For 12 crystals of two elements, volume per atom and density were computed using PBE in VASP, and the results are collected below. The mean atomic mass is not a calculated result. It follows directly from the formula.

| crystal | volume per atom (Å³) | density (g/cm³) | mean atomic mass (u) |
|---|---|---|---|
| Al2Cu3 (P-3m1) | 13.78 | 5.89 | 49 |
| NaH (WC type) | 14.22 | 1.40 | 12 |
| TiAl3 (P1) | 16.20 | 3.30 | 32 |
| Si6Ge (Cmmm) | 16.45 | 3.48 | 34 |
| ZnS3 (P6_3/mcm) | 17.35 | 3.87 | 40 |
| RhRe (P6/mmm) | 17.63 | 13.62 | 145 |
| Ge4N (P4mm) | 18.34 | 5.51 | 61 |
| Hf5C3 (P4/mmm) | 18.63 | 10.35 | 116 |
| Sn3C (Fm-3m) | 22.05 | 6.93 | 92 |
| Ga2S3 (Cc) | 22.80 | 3.43 | 47 |
| Ca8H (I-4m2) | 37.57 | 1.58 | 36 |
| Ba3Mg2 (Pm-3m) | 60.87 | 2.51 | 92 |

At 13.62 g/cm³, the density of RhRe is the highest in the set, while NaH sits at the bottom with 1.40 g/cm³. Sorting by mean atomic mass puts the crystals roughly, but not strictly, in order of rising density.

Ba3Mg2 and ZnS3 go against this: Ba3Mg2 has the higher mean atomic mass (92 u against 40 u), yet its density is lower, 2.51 g/cm³ against 3.87 g/cm³. Density is mean atomic mass over volume per atom. For Ba3Mg2 the atoms are heavier, but the volume per atom is 60.87 Å³ against 17.35 Å³ for ZnS3. This larger volume makes Ba3Mg2 the less dense crystal.